### Calculated mean nearest-neighbour distance and formation energy for crystals with the cubic Laves structure

Below are the mean nearest-neighbour distance and formation energy for 11 crystals with the cubic Laves structure. All values are my own calculations, done with r2SCAN in GPAW 26.7.0.

```
crystal	mean nearest-neighbour distance (Å)	formation energy (eV/atom)
TiCo2	2.4642	-0.147
HfCo2	2.5469	-0.197
HfV2	2.7360	0.056
ZrV2	2.7520	0.069
TiMo2	2.7628	-0.003
HfMo2	2.8245	-0.173
ZrMo2	2.8407	-0.140
CaAl2	2.9885	-0.362
KZn2	3.0868	0.156
SrAl2	3.0924	-0.286
NaBi2	3.5063	-0.136
```

The formation energy and the mean nearest-neighbour distance do not appear to be related in any clear way here. The mean nearest-neighbour distance shows no steady trend down the group: TiMo2 2.7628 Å, ZrMo2 2.8407 Å, HfMo2 2.8245 Å. Of all entries, NaBi2 comes out with the largest mean nearest-neighbour distance (3.5063 Å). The smallest mean nearest-neighbour distance is that of TiCo2, at 2.4642 Å.